## Calculated minimum direct gap and mean nearest-neighbour distance for crystals with the fluorite structure

Below are the minimum direct gap and mean nearest-neighbour distance of 7 crystals with the fluorite structure, each calculated with rev-vdW-DF2 using CP2K 2026.2.

```json
[
  {"crystal": "CaF2", "minimum direct gap (eV)": 7.292, "mean nearest-neighbour distance (Å)": 2.37},
  {"crystal": "MgF2", "minimum direct gap (eV)": 6.886, "mean nearest-neighbour distance (Å)": 2.15},
  {"crystal": "SrF2", "minimum direct gap (eV)": 6.728, "mean nearest-neighbour distance (Å)": 2.52},
  {"crystal": "BaF2", "minimum direct gap (eV)": 6.539, "mean nearest-neighbour distance (Å)": 2.70},
  {"crystal": "CaCl2", "minimum direct gap (eV)": 4.748, "mean nearest-neighbour distance (Å)": 2.90},
  {"crystal": "CdF2", "minimum direct gap (eV)": 3.378, "mean nearest-neighbour distance (Å)": 2.36},
  {"crystal": "CeO2", "minimum direct gap (eV)": 1.950, "mean nearest-neighbour distance (Å)": 2.37}
]
```

In this table, the minimum direct gap and the mean nearest-neighbour distance show no clear relation. The largest mean nearest-neighbour distance in the table belongs to CaCl2, at 2.90 Å, and the smallest to MgF2, at 2.15 Å. The series MgF2 2.15 Å, CaF2 2.37 Å, SrF2 2.52 Å, BaF2 2.70 Å varies a single element down its group. The mean nearest-neighbour distance rises throughout.